# Computed effective electron mass and band gap for a set of sheets that contain indium

Below we give the effective electron mass and band gap for 6 sheets that contain indium, as calculated with r2SCAN+D4 in VASP 6.6.1. The crystal structures come from a prior relaxation with PBE+D3(BJ).

| crystal | form | electron mass (mₑ) | band gap (eV) |
|---|---|---|---|
| InSbSe3 | single layer | 0.15 | 1.0 |
| Ga2In4Se5S | single layer | 0.22 | 2.0 |
| InSe | single layer | 0.20 | 2.1 |
| In4Se3S | 2 layers | 0.19 | 1.5 |
| In6TeSe4S | 2 layers | 0.18 | 1.5 |
| GaIn3Se4 | single layer | 0.20 | 2.0 |

A larger band gap mostly goes with a larger effective electron mass in this set. InSe and Ga2In4Se5S illustrate a departure: the band gap is 2.1 eV for InSe and 2.0 eV for Ga2In4Se5S, but the effective electron mass of InSe (0.20 mₑ) is smaller than that of Ga2In4Se5S (0.22 mₑ).